Point defects in crystals that contain oxygen, with calculated change in volume per atom and distance to the site's neighbours

Here you will find 8 point defects in crystals that contain oxygen, each with its change in volume per atom and distance to the site's neighbours. None of these values are measured. They come from SevenNet-l3i5 calculations run in SevenNet.

| crystal | crystal structure | defect | change in volume (%) | mean distance to neighbours (Å) |
|---|---|---|---|---|
| MgZn4CdO6 | P3m1 | 6.25% Mn | 0.611 | 2.085 |
| ZrTiPb2O6 | Pmm2 | In-doped, cell of 30 atoms | 1.875 | 2.311 |
| Ga2O3 | C2/m | Al-doped, cell of 30 atoms | −0.852 | 1.795 |
| ZnCdO2 | P3m1 | Cl-doped, cell of 36 atoms | 3.124 | 2.555 |
| ZrO2 | P4_2/mnm | F-doped, cell of 24 atoms | 1.242 | 2.332 |
| BaTaO3 | R-3m | 25% La, −2% biaxial strain in the (111) plane | 6.785 | 2.304 |
| MgO | Pm-3n | Au-doped, cell of 24 atoms | 2.819 | 2.333 |
| LiNbO2 | P6_3/mmc | Se-doped, cell of 32 atoms | 10.189 | 2.549 |

As a rule, the distance to the site's neighbours is larger where the change in volume per atom is larger. This is a tendency, not a strict law. BaTaO3 with 25% La and F-doped ZrO2 go against this tendency. BaTaO3 with 25% La has the larger change in volume per atom of the two (6.785 % against 1.242 %), yet its distance to the site's neighbours (2.304 Å) is smaller than that of F-doped ZrO2 (2.332 Å). Cl-doped ZnCdO2 has the largest distance to the site's neighbours in the table, at 2.555 Å. The smallest distance to the site's neighbours belongs to Al-doped Ga2O3, at 1.795 Å.